**The density of states near the Fermi level and maximum atomic spin moment of some crystals that contain calcium**

The table gives calculated values for 6 crystals that contain calcium. It shows the density of states near the Fermi level and maximum atomic spin moment. We used PBE in GPAW for all of them.

\begin{tabular}{lrrr}
\hline
crystal & structure & DOS within 0.2 eV of the Fermi level (states/eV per atom) & max. spin moment of an atom (μB) \\
\hline
CaMn2Pb2 & I4/mmm & 0.8 & 3.571 \\
CaMnPb2 & I4/mmm & 0.7 & 3.566 \\
CaMnSi & P4/nmm & 0.7 & 2.047 \\
Ca2TiCrO6 & P4/mmm & 0.3 & 1.781 \\
Ca2CrO4 & I4/mmm & 0.4 & 1.756 \\
CaCo2As2 & I4/mmm & 0.6 & 0.651 \\
\hline
\end{tabular}

CaMn2Pb2 has the highest density of states near the Fermi level in the table, at 0.8 states/eV per atom. Ca2TiCrO6 has the lowest density of states near the Fermi level, at 0.3 states/eV per atom. The maximum atomic spin moment and the density of states near the Fermi level tend to rise together. A crystal with a larger maximum atomic spin moment usually has a higher density of states near the Fermi level too. Ca2TiCrO6 does not fit the trend when compared with CaCo2As2. It has the larger maximum atomic spin moment of the two (1.781 μB and 0.651 μB). However, its density of states near the Fermi level is lower (0.3 states/eV per atom and 0.6 states/eV per atom). The mean density of states near the Fermi level is 0.7 states/eV per atom for the 3 crystals that contain manganese. It is 0.4 states/eV per atom for the other crystals.